The table listed the shear modulus and transverse speed of sound of 19 crystals of four elements, calculated with PET-OMat-S in UPET. The column of mean atomic masses was obtained from the formulas, not from the calculations.

| crystal | shear modulus (GPa) | transverse speed of sound (km/s) | mean atomic mass (u) |
|---|---|---|---|
| GaAuAsP (Pmm2) | 16 | 1.51 | 93.15 |
| In4SbAsP2 (R3m) | 25 | 2.22 | 89.74 |
| Na4WMoO8 (F-43m) | 29 | 2.60 | 35.70 |
| Li2TiCoAs2 (P-4m2) | 29 | 2.48 | 45.09 |
| Al2In2As3P (Pmm2) | 33 | 2.73 | 67.42 |
| AlIn3SbN3 (Pm) | 35 | 2.38 | 66.90 |
| KTaSO2 (P4mm) | 39 | 2.79 | 56.82 |
| TaPb2BiO6 (C2/m) | 39 | 2.01 | 90.03 |
| AlInBAs3 (Cm) | 42 | 2.94 | 62.90 |
| Y3ScPt4Bi4 (P-43m) | 42 | 1.98 | 160.66 |
| ZrHf3Pt4Ge4 (P-43m) | 57 | 2.18 | 141.46 |
| HfVW2Si4 (Pmm2) | 64 | 2.58 | 88.68 |
| AlGaIn2N4 (P-42m) | 81 | 3.71 | 47.80 |
| Nd2AlFeO6 (Fm-3m) | 115 | 4.02 | 46.73 |
| HfTaNbN3 (P2_1/m) | 130 | 3.27 | 82.39 |
| VW2Si3Ge3 (I4mm) | 134 | 3.79 | 80.09 |
| ZrHf6TiN8 (Fm-3m) | 137 | 3.39 | 82.63 |
| Zr2Nb3C2N3 (R3m) | 139 | 4.31 | 52.72 |
| Ta5NbC2N4 (Imm2) | 170 | 3.67 | 89.81 |

A higher shear modulus mostly went together with a higher transverse speed of sound. Not every crystal followed this tendency. Y3ScPt4Bi4, with a shear modulus of 42 GPa, had a higher shear modulus than Na4WMoO8 (29 GPa), yet its transverse speed of sound of 1.98 km/s was lower than the 2.60 km/s of Na4WMoO8. The tendency did not hold for ZrHf3Pt4Ge4 and Al2In2As3P either. Of the two, ZrHf3Pt4Ge4 had the higher shear modulus (57 GPa, against 33 GPa for Al2In2As3P), and yet the transverse speed of sound of ZrHf3Pt4Ge4, 2.18 km/s, was lower than the 2.73 km/s of Al2In2As3P. The 3 crystals that contain niobium had a mean transverse speed of sound of 3.75 km/s, the others a mean of 2.71 km/s.